Calculated energy above the bulk and layer spacing of sheets that contain zirconium

For 6 sheets that contain zirconium we list here the energy above the bulk and layer spacing, which were obtained from calculations with vdW-DF-C09, carried out in SIESTA 5.4.2.

```
crystal         form  energy above the bulk (J/m²)  layer spacing (Å)
ZrHf2S6     2 layers                         0.470             5.7090
ZrHf2Se6    2 layers                         0.427             6.0709
ZrSeS       3 layers                         0.463             5.8921
ZrHf2Se3S3  3 layers                         0.450             5.9342
ZrNCl       2 layers                         0.310             9.1446
ZrTeSe      3 layers                         0.448             6.4052
```

Of the crystals listed, ZrNCl has the largest layer spacing, 9.1446 Å, and ZrHf2S6 the smallest, at 5.7090 Å. The energy above the bulk and the layer spacing tend to run in opposite directions: where the energy above the bulk is higher, the layer spacing is mostly smaller.

A departure from this tendency is seen for ZrTeSe and ZrHf2Se6. Of the two, ZrTeSe has the higher energy above the bulk, 0.448 J/m² compared with 0.427 J/m², whereas its layer spacing, 6.4052 Å, is larger than the 6.0709 Å of ZrHf2Se6. Averaged over the 3 crystals that contain sulfur, the layer spacing comes to 5.8451 Å, compared with 7.2069 Å for the remainder.